Crystals that contain phosphorus: bulk modulus and mean nearest-neighbour distance

The table below lists the bulk modulus and mean nearest-neighbour distance of 11 crystals that contain phosphorus, which we calculate with PBE in CP2K 2026.2.

```
crystal            bulk modulus (GPa)  mean nearest-neighbour distance (Å)
GaBPN (P3m1)                    154.7                                1.790
GaB3P4 (P-43m)                  130.5                                2.060
InBP2 (P3m1)                     80.5                                2.144
PtP2 (C2/c)                     131.1                                2.274
AlGa3P4 (P-43m)                  78.7                                2.384
GaInP2 (P-4m2)                   66.4                                2.457
In2SbP (P-4m2)                   45.9                                2.692
In3Sb2P (I-4m2)                  42.6                                2.756
InP (rock salt)                  73.5                                2.777
Na2InAgP2 (P-4m2)                39.8                                2.805
SnP (rock salt)                  71.8                                2.814
```

Most crystals that have a higher bulk modulus show a smaller mean nearest-neighbour distance. Compare SnP with In3Sb2P: SnP has the higher bulk modulus, 71.8 GPa against 42.6 GPa, while its mean nearest-neighbour distance of 2.814 Å is larger than the 2.756 Å of In3Sb2P. A mean bulk modulus of 58.1 GPa holds for the 6 crystals that contain indium, against 113.4 GPa for the remaining ones.